### Values of formation energy and Fermi velocity across crystals of space group P4/mmm

We ran PBEsol calculations in VASP 6.6.1 on 13 crystals of space group P4/mmm and collected their formation energy and Fermi velocity in the table below.

| crystal | formation energy (eV/atom) | mean Fermi velocity (×10⁵ m/s) |
|---|---|---|
| ScTiN2 | -1.999 | 6.6 |
| Al2Ir | -0.642 | 8.5 |
| AlCu2Rh | -0.440 | 6.4 |
| ZnSnSe2 | -0.350 | 8.4 |
| MnGa2Ru | -0.205 | 3.8 |
| Cr2CN | -0.182 | 2.6 |
| Mn2NiPt | -0.094 | 3.9 |
| GaCuTe2 | -0.074 | 7.8 |
| InAu2Sn | -0.070 | 11.1 |
| ZnFe2Ni | -0.016 | 3.7 |
| CrCo | 0.002 | 4.0 |
| InCuAg2 | 0.015 | 11.5 |
| Ta2SiC | 0.083 | 6.8 |

The highest formation energy belongs to Ta2SiC, with 0.083 eV/atom, and the lowest formation energy to ScTiN2, with -1.999 eV/atom. Plotting the Fermi velocity against the formation energy for this set gives no clear pattern.